# Crystals of space group P-3m1 and their calculated band gaps

The table below lists the band gaps of 10 crystals of space group P-3m1, as calculated with HSE06 in VASP. The structures on which these results rest had been relaxed with rev-vdW-DF2 beforehand. The mean atomic mass is given for reference. It is determined by the formula rather than by the calculations.

```
crystal    band gap (eV)  mean atomic mass (u)
Pb2Bi2Te5           0.00                 163.4
Ba2Bi2Se5           1.03                 120.8
Ga2Ge2Te5           0.00                 102.5
CrTe2               0.00                 102.4
V2Ge2Te5            0.00                  98.3
Sc4GeTe7            1.13                  95.5
Sn5Se6S4            1.05                  79.7
Sc2Ge2Se5           1.20                  70.0
Sc2Ge2S5            1.38                  43.9
Sc2Ge2O5            1.69                  35.0
```

The band gap decreases steadily along Sc2Ge2O5 1.69 eV, Sc2Ge2S5 1.38 eV, Sc2Ge2Se5 1.20 eV, where one element is replaced by the next one down its group. The band gap and the mean atomic mass tend to move in opposite directions: where the band gap is larger, the mean atomic mass is mostly lower.

One exception is Ba2Bi2Se5. Its band gap of 1.03 eV exceeds the 0.00 eV of V2Ge2Te5, while its mean atomic mass, at 120.8 u, is higher than that of V2Ge2Te5, at 98.3 u. For the 5 crystals that contain tellurium, the mean band gap amounts to 0.23 eV, compared with 1.27 eV for the remainder of the table.